### Crystals of space group Imm2: lattice parameter a and band gap

Calculations with N12 in VASP 6.6.1 were carried out for 6 crystals of space group Imm2, and the resulting lattice parameter a and band gap are tabulated below.

```
crystal	a (Å)	band gap (eV)
ZrWMoN3	2.8794	0.0
ZrVMoN3	2.8798	0.0
ZrCrMoN3	2.8885	0.0
Al3As2P	3.9272	1.5
Al3SbAs2	4.0956	1.1
Al3BiAs2	4.1388	0.6
```

Al3BiAs2 has the largest lattice parameter a of the table, 4.1388 Å, and ZrWMoN3 the smallest, 2.8794 Å. A tendency is seen for the lattice parameter a to be larger in crystals whose band gap is larger. Al3As2P does not follow this tendency. Compared with Al3BiAs2, it has the larger band gap (1.5 eV against 0.6 eV), but the smaller lattice parameter a (3.9272 Å against 4.1388 Å). Averaged over the 3 crystals that contain molybdenum, the lattice parameter a is 2.8826 Å. Over the other crystals it is 4.0539 Å.